Crystals of space group R-3m: elastic constant C11, refractive index, elastic constant C44 and density

VASP was used with PBEsol to calculate elastic constant C11, refractive index, elastic constant C44 and density. The calculations cover 6 crystals of space group R-3m. The table below gives the results.

| crystal | C11 (GPa) | long-wavelength refractive index | C44 (GPa) | density (g/cm³) |
|---|---|---|---|---|
| AgHF2 | 47 | 1.574 | 3 | 4.4 |
| HfZnN2 | 456 | 3.029 | 22 | 10.3 |
| Sr2BrN | 96 | 2.268 | 28 | 4.7 |
| KLuS2 | 101 | 2.271 | 31 | 4.8 |
| Sr3V2O8 | 124 | 1.979 | 32 | 4.5 |
| Zn2Al3GaO8 | 347 | 1.905 | 84 | 5.0 |

Sorting by elastic constant C11 gives a rough picture of the density. Crystals with a higher elastic constant C11 mostly also have a higher density. Compare Sr3V2O8 with Sr2BrN. The elastic constant C11 is 124 GPa for Sr3V2O8 and 96 GPa for Sr2BrN, so it is higher for Sr3V2O8. The density is 4.5 g/cm³ for Sr3V2O8 and 4.7 g/cm³ for Sr2BrN, which is lower for Sr3V2O8. Of all crystals in the table, HfZnN2 has the highest density, with 10.3 g/cm³. AgHF2 has the lowest, with 4.4 g/cm³.